# Debye temperature and formation energy of crystals of three elements

Each row gives Debye temperature and formation energy for one of 10 crystals of three elements. The values come from PBE calculations in GPAW 26.7.0.

| crystal | elastic Debye temperature (K) | formation energy (eV/atom) |
|---|---|---|
| Si4SnC5 (P3m1) | 869 | 0.063 |
| Ta3MoC4 (Pm-3m) | 605 | −0.464 |
| InAlN2 (P3m1) | 527 | −0.502 |
| KNbO3 (R3m) | 368 | −2.549 |
| MnZnS2 (Cm) | 308 | −0.702 |
| TaV2W (Heusler) | 286 | −0.013 |
| CaPb3Se4 (Pm-3m) | 213 | −0.921 |
| ZnHg2Te3 (Imm2) | 155 | −0.282 |
| K6BiAs (P4/mmm) | 148 | −0.315 |
| CuAgBr2 (R3m) | 131 | −0.356 |

In this table the Debye temperature and the formation energy show no clear relation.